The table below lists the mean nearest-neighbour distance and work function of 8 sheets that contain titanium, all calculated with PBEsol in Quantum ESPRESSO.

\begin{tabular}{lrr}
\hline
crystal & mean nearest-neighbour distance (Å) & work function (eV) \\
\hline
TiTe2 & 2.74 & 4.805 \\
Ti2Te3S & 2.57 & 5.040 \\
Zr2TiWSe8 & 2.57 & 5.045 \\
Zr2TiMoSe8 & 2.57 & 5.175 \\
TiSe2 & 2.53 & 5.339 \\
ZrTiSe2S2 & 2.48 & 5.501 \\
TiS2 & 2.40 & 5.753 \\
Ti2MoS6 & 2.39 & 6.057 \\
\hline
\end{tabular}

Of all entries, Ti2MoS6 has the smallest mean nearest-neighbour distance at 2.39 Å, whereas TiTe2 reaches 2.74 Å, the largest mean nearest-neighbour distance listed. Moving to entries with a larger mean nearest-neighbour distance, one usually finds that the work function is smaller.